Sulfur interstitials: maximum gap near the Fermi level and defect formation energy

Here we collect calculated maximum gap near the Fermi level and defect formation energy for 7 sulfur interstitials. The calculations used PBEsol and were run in VASP 6.6.1.

```
crystal   crystal structure                                                                    defect  max. gap near the Fermi level (eV)  defect formation energy (eV)
Na2S           antifluorite                                          S interstitial, cell of 49 atoms                               1.971                          0.82
Pb5Se2S3               R-3m                                          S interstitial, cell of 31 atoms                               0.365                          1.28
Cd3SeS2                P3m1                                          S interstitial, cell of 37 atoms                               0.470                          1.39
CdZnS2                P-4m2                                          S interstitial, cell of 33 atoms                               1.110                          1.52
NaS                P6_3/mmc  S interstitial, +1% biaxial strain in the (0001) plane, cell of 33 atoms                               1.289                          2.24
Sc2SO2             P6_3/mmc                                          S interstitial, cell of 31 atoms                               0.797                          3.89
ZnS                     R3m                                          S interstitial, cell of 31 atoms                               1.288                          3.92
```

Of all the crystals listed, the S interstitial in Na2S has the largest maximum gap near the Fermi level, at 1.971 eV. The smallest value belongs to the S interstitial in Pb5Se2S3, at 0.365 eV. In this table there is no clear relation between the defect formation energy and the maximum gap near the Fermi level.

The defect energies given here are for neutral defects, with atoms exchanged with the pure elements.